**How crystals of space group Cm compare in effective hole mass, volume per atom and formation energy**

The effective hole mass, volume per atom and formation energy shown for these 8 crystals of space group Cm are calculated values, obtained with PBE+D3(BJ) in GPAW. The mean atomic mass is not a calculated result. It follows directly from the chemical formula.

```
crystal	hole mass (mₑ)	volume per atom (Å³)	formation energy (eV/atom)	mean atomic mass (u)
Ga5In3TeSe7	0.159	26.99	-0.487	86
Mo4Se5S3	0.841	18.79	-0.808	73
W2MoSeS5	0.677	17.71	-0.921	78
Mo4Se7S	0.913	19.38	-0.724	81
W2SeS3	0.670	17.99	-0.862	90
MoTeSe	1.470	21.86	-0.466	101
SiGeP2	0.312	19.48	-0.074	41
AlGa3Te2Se2	0.210	27.15	-0.428	81
```

The largest volume per atom in the table belongs to AlGa3Te2Se2, at 27.15 Å³, and the smallest volume per atom to W2MoSeS5, at 17.71 Å³. A higher formation energy generally goes with a larger volume per atom here, although individual crystals may not follow it. One pair that goes against it is SiGeP2 and Ga5In3TeSe7. Although SiGeP2 has the higher formation energy, −0.074 eV/atom compared with −0.487 eV/atom, its volume per atom of 19.48 Å³ is smaller than the 26.99 Å³ of Ga5In3TeSe7.